**Calculated mean nearest-neighbour distance and density of crystals that contain titanium**

Calculations with PET-OMat-S in UPET yielded the mean nearest-neighbour distance and density of 10 crystals that contain titanium, which are listed below. The values of the mean atomic mass derive from the formula of each crystal, not from the calculations.

| crystal | mean atomic mass (u) | mean nearest-neighbour distance (Å) | density (g/cm³) |
|---|---|---|---|
| Ti4VCN4 (R3m) | 31.04 | 2.106 | 5.403 |
| Ti3Nb2MoN6 (P4/mmm) | 42.45 | 2.123 | 6.883 |
| TiRu2MoN4 (P3m1) | 50.25 | 2.039 | 8.143 |
| Ti2Ga6C (Fm-3m) | 58.45 | 2.320 | 6.207 |
| TiTaWSi6 (P2) | 64.57 | 2.545 | 7.592 |
| Ti2Co3PtSi2 (Pm) | 65.47 | 2.389 | 8.288 |
| Hf2Ti4CN (P-3m1) | 71.81 | 2.351 | 7.863 |
| TiRuWC (P6_3mc) | 86.20 | 2.266 | 11.120 |
| Ti2Pt2SiGe (P-4m2) | 97.77 | 2.564 | 9.287 |
| TiW3 (Cmmm) | 149.85 | 2.747 | 15.365 |

The mean atomic mass tends to be higher where the density is higher, although the trend is not strict. An exception is TiRu2MoN4: its density (8.143 g/cm³) is higher than that of TiTaWSi6 (7.592 g/cm³), yet its mean atomic mass (50.25 u) is lower than that of TiTaWSi6 (64.57 u). That TiTaWSi6 is less dense than TiRu2MoN4 while having heavier atoms is explained by the volume per atom, which is 14.123 Å³ for TiTaWSi6 against 10.247 Å³ for TiRu2MoN4. Because density is the mean atomic mass over the volume per atom, the larger volume fully accounts for the result.